## Band gaps for a set of crystals of three elements

For 12 crystals of three elements, we calculated the band gaps with PBEsol as implemented in SIESTA. All structures were first relaxed with HSE06, a method other than the one used here. The calculations do not provide the mean atomic mass. It is obtained from the formula of each crystal.

| crystal | structure | mean atomic mass (u) | band gap (eV) |
|---|---|---|---|
| Ge3PbTe4 | R3m | 116.9 | 0.54 |
| Ge3PbTe4 | Pm | 116.9 | 0.47 |
| Sr2MgSb2 | Cmc2_1 | 88.6 | 0.94 |
| Sr5TeSe4 | I4/m | 88.2 | 2.34 |
| TaCd2N3 | C2/m | 74.6 | 1.14 |
| AlCuSe2 | I-42d | 62.1 | 1.10 |
| InCuO2 | R-3m | 52.6 | 0.37 |
| Si3Sn3N8 | C2 | 39.5 | 1.42 |
| YVO4 | I4_1/amd | 34.0 | 2.96 |
| Li3TaO4 | I-43m | 33.2 | 4.48 |
| GeSiC2 | Cm | 31.2 | 2.04 |
| Si2N2O | Cmc2_1 | 20.0 | 5.15 |

The band gap is largest for Si2N2O and smallest for InCuO2. On the whole, the mean atomic mass and the band gap move in opposite directions, with a higher mean atomic mass mostly matching a smaller band gap. A departure from this pattern appears for Sr2MgSb2 and InCuO2. The mean atomic mass is higher for Sr2MgSb2 (88.6 u) than for InCuO2 (52.6 u), yet the band gap is larger for Sr2MgSb2 (0.94 eV) than for InCuO2 (0.37 eV). A mean band gap of 3.24 eV is found for the 4 crystals that contain oxygen, while the other crystals average 1.25 eV. Calculated band gaps at the PBEsol level are usually smaller than measured band gaps.